Calculated birefringence, minimum optical phonon frequency, density and refractive index of crystals that contain oxygen

The table collects PBEsol results from VASP for the birefringence, minimum optical phonon frequency, density and refractive index of 7 crystals that contain oxygen.

\begin{tabular}{lrrrrr}
\hline
crystal & structure & birefringence, extraordinary less ordinary index & min. optical phonon at Γ (cm⁻¹) & density (g/cm³) & long-wavelength refractive index \\
\hline
Li8SnO6 & R-3 & 0.024 & 194.05 & 3.42 & 1.818 \\
Al2O3 & R-3 & -0.042 & 277.31 & 3.76 & 1.778 \\
NaNbO3 & R3c & -0.065 & 82.42 & 4.57 & 2.329 \\
YCuO2 & P6\_3/mmc & -0.134 & 36.13 & 5.08 & 2.243 \\
CdMoSiO6 & P312 & -0.275 & -39.19 & 5.47 & 2.333 \\
Mg2HfTiO6 & I4/m & 0.000 & -265.67 & 5.51 & 2.304 \\
Zr3TiO8 & P-43m & 0.000 & 143.04 & 5.77 & 2.421 \\
\hline
\end{tabular}

The data show a broad trend in which the refractive index is higher where the density is higher. Compared with Li8SnO6, Al2O3 has a higher density (3.76 g/cm³ against 3.42 g/cm³) but a lower refractive index (1.778 against 1.818), contrary to the trend. The density ranges from 3.42 g/cm³ for Li8SnO6 to 5.77 g/cm³ for Zr3TiO8. A negative frequency in this table stands for an imaginary mode and indicates that the crystal is not stable in the structure considered.